**Calculated distance to the site's neighbours and change in volume per atom for point defects in crystals that contain niobium**

This table holds distance to the site's neighbours and change in volume per atom of 13 point defects in crystals that contain niobium, each computed with PBEsol using GPAW.

```
crystal,crystal structure,defect,mean distance to neighbours (Å),change in volume (%)
TaNbP2,Cm,16.7% Ge,2.6054,1.82
Nb2AsP,Imm2,20% Ge,2.6058,0.11
NbWMo,P3m1,11.1% Ag,2.7923,0.37
NbMo2,CdI2 type,"Ta-doped, cell of 27 atoms",2.8867,0.06
NbS,WC type,5.56% Ta,2.4931,0.00
NbC,I4/mmm,"6.25% S, +1.6% biaxial strain in the (001) plane",2.4600,1.39
Nb3Al,Pm-3n,4.17% Zr,3.0268,0.79
TaNbSb2,Imm2,20% W,2.7497,-0.79
NbAs2,C2/m,4.17% Si,2.6333,-0.35
NbAl6W,Cmmm,"Sn-doped, cell of 32 atoms",2.8667,1.63
Nb2AlCu,Pmmm,"25% Ga, −0.5% biaxial strain in the (001) plane",2.8041,0.13
NbCr2,cubic Laves,25% Ta,2.8769,-0.09
TiNbAlC,P-3m1,"Ta-doped, cell of 32 atoms",2.1543,-0.05
```

The change in volume per atom is largest for TaNbP2 with 16.7% Ge and smallest for TaNbSb2 with 20% W, at 1.82 % and -0.79 %. In this set, the distance to the site's neighbours does not follow the change in volume per atom in any clear way.